The lattice parameter a, density of states near the Fermi level and density shown here were obtained from PBEsol calculations in VASP for 11 crystals of space group Pm-3 that contain molybdenum. The column with the mean atomic mass was added from the formulas and was not an output of the calculations.

```
crystal  a (Å)  DOS within 0.2 eV of the Fermi level (states/eV per atom)  density (g/cm³)  mean atomic mass (u)
Al7Mo     5.01                                                       0.26              3.8                 35.60
AlGaMo6   4.92                                                       0.44              9.4                 84.05
CoNiMo6   4.83                                                       1.24             10.2                 86.67
CoCuMo6   4.84                                                       1.23             10.2                 87.27
NiRuMo6   4.89                                                       1.28             10.5                 91.93
CoRhMo6   4.88                                                       1.22             10.5                 92.19
Nb7Mo     5.20                                                       1.35              8.8                 93.29
CoPtMo6   4.90                                                       1.14             11.7                103.71
CuPtMo6   4.91                                                       0.84             11.7                104.29
AgPtMo6   4.97                                                       0.80             11.9                109.83
PtIrMo6   4.95                                                       1.21             13.2                120.38
```

- I found that a higher mean atomic mass usually went together with a higher density.
- An exception to this was Nb7Mo: its mean atomic mass (93.29 u) was higher than that of CoNiMo6 (86.67 u), but its density (8.8 g/cm³) was lower than that of CoNiMo6 (10.2 g/cm³).
- Nb7Mo was the less dense of the two despite its heavier atoms. This was because its volume per atom, 17.53 Å³, was larger than that of CoNiMo6, 14.09 Å³.
- The 4 crystals that contain platinum had a mean density of 12.1 g/cm³, while the mean for the remaining crystals was 9.1 g/cm³.